**Calculated elastic constant C12, Debye temperature and density for crystals of space group P-3m1**

For this part of the report we calculated the elastic constant C12, Debye temperature and density of 16 crystals of space group P-3m1 using MACE-MPA-0 in MACE 0.3.16, and the results are collected in the table.

| crystal | C12 (GPa) | elastic Debye temperature (K) | density (g/cm³) |
|---|---|---|---|
| NbAlTe2 | 16.45 | 224.6 | 6.42 |
| ScGaCu2O4 | 76.52 | 431.0 | 5.11 |
| NiRuBi2 | 81.15 | 213.9 | 11.89 |
| YGaCu2O4 | 85.41 | 333.5 | 5.25 |
| AlAu2BiO4 | 86.13 | 221.1 | 9.85 |
| Ba3Hf2SnO9 | 88.43 | 462.6 | 7.74 |
| In3Ir2 | 89.10 | 242.8 | 12.09 |
| MgHfAl2O6 | 110.77 | 510.2 | 5.49 |
| Ti2Co3Si4 | 125.27 | 448.4 | 5.06 |
| Sc2AlN3 | 131.41 | 878.6 | 4.19 |
| Zr2TiN3 | 159.46 | 654.6 | 6.63 |
| TaVC | 167.43 | 462.7 | 10.80 |
| HfV2O6 | 171.43 | 518.3 | 7.05 |
| Ta3Nb3B4C2 | 174.04 | 618.1 | 10.32 |
| Hf5NbN6 | 190.82 | 457.8 | 12.81 |
| TaMoC2 | 252.56 | 590.2 | 11.30 |

Looking at the elastic constant C12, the two ends are TaMoC2 (252.56 GPa) and NbAlTe2 (16.45 GPa). When we compare the elastic constant C12 with the Debye temperature, we see that a higher elastic constant C12 usually comes with a higher Debye temperature. One case that goes against this is Hf5NbN6 compared with Sc2AlN3. With an elastic constant C12 of 190.82 GPa against 131.41 GPa, Hf5NbN6 has the higher elastic constant C12, but its Debye temperature of 457.8 K is lower than the 878.6 K of Sc2AlN3. For the 3 crystals in the table that contain carbon, the mean elastic constant C12 comes to 198.01 GPa. For all the others it is 108.64 GPa.